The following table presents the Young's modulus, mean nearest-neighbour distance and elastic constant C33 of 16 crystals that contain gold, as calculated with MACE-MPA-0 using MACE. Unlike the other quantities, the mean atomic mass is determined by the formula alone and was not calculated.

| crystal | structure | Young's modulus (GPa) | mean nearest-neighbour distance (Å) | mean atomic mass (u) | C33 (GPa) |
|---|---|---|---|---|---|
| Mn2Au3Rh3 | P-4m2 | 161.7 | 2.77 | 126.2 | 215.17 |
| CoCuAu | P3m1 | 127.8 | 2.59 | 106.5 | 230.13 |
| InNi2AuSb | P3m1 | 103.5 | 2.62 | 110.2 | 191.10 |
| Al2Ga2CoAu | R-3m | 89.2 | 2.42 | 74.9 | 123.52 |
| Ni3AuSn2 | P-3m1 | 87.5 | 2.62 | 101.7 | 198.07 |
| Mg2NiAu | P4/mmm | 83.2 | 2.76 | 76.1 | 100.89 |
| LaInAu | P-62m | 73.6 | 3.04 | 150.2 | 92.08 |
| In4AuPt | R-3m | 60.7 | 2.80 | 141.9 | 102.52 |
| InCu2Au2Sb | I4mm | 55.1 | 2.73 | 126.3 | 123.42 |
| Ag2AuSn | P-6m2 | 35.6 | 2.93 | 132.9 | 98.75 |
| AuRhBi4 | I422 | 28.8 | 3.04 | 189.3 | 84.85 |
| Cd2AgAuSb2 | R3m | 28.1 | 2.88 | 128.9 | 72.65 |
| Cu3Au3Sn2 | P-6m2 | 27.7 | 2.78 | 127.4 | 139.82 |
| ZnAu2SnTe4 | I-42m | 26.6 | 2.74 | 136.1 | 48.44 |
| Cs2AlAuI6 | P4/mmm | 21.8 | 3.09 | 125.1 | 24.36 |
| GaAu2Sn2Sb | P-4m2 | 15.1 | 2.88 | 137.1 | 93.04 |

A higher Young's modulus is, for the most part, accompanied by a higher elastic constant C33. A counterexample is provided by LaInAu and Cu3Au3Sn2. With a Young's modulus of 73.6 GPa, LaInAu exceeds the 27.7 GPa of Cu3Au3Sn2 in this respect, yet its elastic constant C33 is lower: 92.08 GPa, as opposed to 139.82 GPa for Cu3Au3Sn2. Among the crystals in the table, 3 contain copper. Their mean elastic constant C33 is 164.46 GPa, compared with 111.19 GPa for the remainder. Among the crystals in the table, CoCuAu has the highest elastic constant C33, at 230.13 GPa, and Cs2AlAuI6 has the lowest elastic constant C33, at 24.36 GPa.